The table below lists the work function and surface energy of 10 films that contain molybdenum. I calculated all values with PBEsol in SIESTA.

```
crystal          crystal structure    film  work function (eV)  surface energy (J/m²)
TaMoC2(11-20)                P-6m2   4.4 Å                3.90                  3.522
MoP2(100)                     C2/m   7.4 Å                4.70                  1.815
TaMoN2(10-10)                P-3m1   5.0 Å                4.51                  2.318
AgMo(010)                   P2_1/m  12.3 Å                4.36                  2.230
NiMoP2(11-20)             P6_3/mmc   5.0 Å                4.82                  2.233
TaWMo3(010)                     Cm   4.5 Å                4.32                  3.280
TiMoSi2Ge2(100)                 C2   4.2 Å                4.51                  1.577
Mo3P2C(10-10)                  R32   4.7 Å                4.19                  2.510
VMoN2(11-20)                 P-6m2   6.9 Å                3.69                  2.931
Mo2As2O(0001)                 R-3m  12.6 Å                4.64                  0.768
```

I see a general tendency for the work function to be smaller when the surface energy is higher. It is a tendency, not a law. The tendency does not hold for NiMoP2(11-20) compared with TiMoSi2Ge2(100). Although the surface energy of NiMoP2(11-20) is higher (2.233 J/m² against 1.577 J/m²), its work function, 4.82 eV, is larger than the 4.51 eV of TiMoSi2Ge2(100). Averaging the surface energy gives 3.040 J/m² for the 3 crystals that contain tantalum and 2.009 J/m² for all the others. If I sort the table by surface energy, TaMoC2(11-20) comes out on top at 3.522 J/m² and Mo2As2O(0001) at the bottom at 0.768 J/m².